Calculations with PBE in the unnamed plane-wave code provide the volume per atom and density of the 6 crystals that contain tin gathered in the table below. Of the quantities in the table, only the mean atomic mass is not a calculated result, being given by the formula of each crystal.

```
crystal                     mean atomic mass (u)  volume per atom (Å³)  density (g/cm³)
Sn3H2 (R-3m)                                  72                  18.5            6.413
SnSe3 (P6_3/mmc)                              89                  23.2            6.374
SnTe (Cmcm)                                  123                  33.3            6.145
CuSn3 (P6/mmm)                               105                  29.2            5.959
SnAsTe3 (cubic perovskite)                   115                  36.2            5.282
AlSnH4 (P4/mmm)                               25                  11.2            3.698
```

The highest density in the table belongs to Sn3H2 and the lowest to AlSnH4, the two values being 6.413 g/cm³ and 3.698 g/cm³. No clear connection between the volume per atom and the density can be made out in this table. The relation used here is simple: density is mean atomic mass divided by volume per atom, and with mass in u and volume in Å³ the result becomes g/cm³ on multiplication by 1.6605.